For 11 crystals of space group Pmmm, the table gives shear modulus, minimum optical phonon frequency and density. The values come from PBEsol calculations that I run in the unnamed code.

```
crystal,shear modulus (GPa),min. optical phonon at Γ (cm⁻¹),density (g/cm³)
MnInNiRh,69.30,114.8,9.682
Ta3MoC4,217.31,74.5,13.254
Ta2SiGe,80.29,-88.9,12.063
MgAl3B8,105.94,223.8,3.088
MnAlNiRh,74.24,163.4,8.019
Y3Sc4GaN8,126.59,-91.8,5.336
Sr2MnInO5F,71.88,-231.3,5.778
BaSrZrTiO6,95.63,-276.7,5.773
MnGaNiRh,77.48,138.0,9.374
Ca3GeSe4,34.26,-86.7,4.305
Zr3NbO8,105.03,-172.5,6.430
```

Sorting by shear modulus does not bring the minimum optical phonon frequency into any clear order in this set. MgAl3B8 and Zr3NbO8 have nearly the same shear modulus, 105.94 GPa and 105.03 GPa, but their minimum optical phonon frequency differs clearly: 223.8 cm⁻¹ against -172.5 cm⁻¹. A negative phonon frequency in this table stands for an imaginary frequency. It indicates that the structure does not remain stable in this form.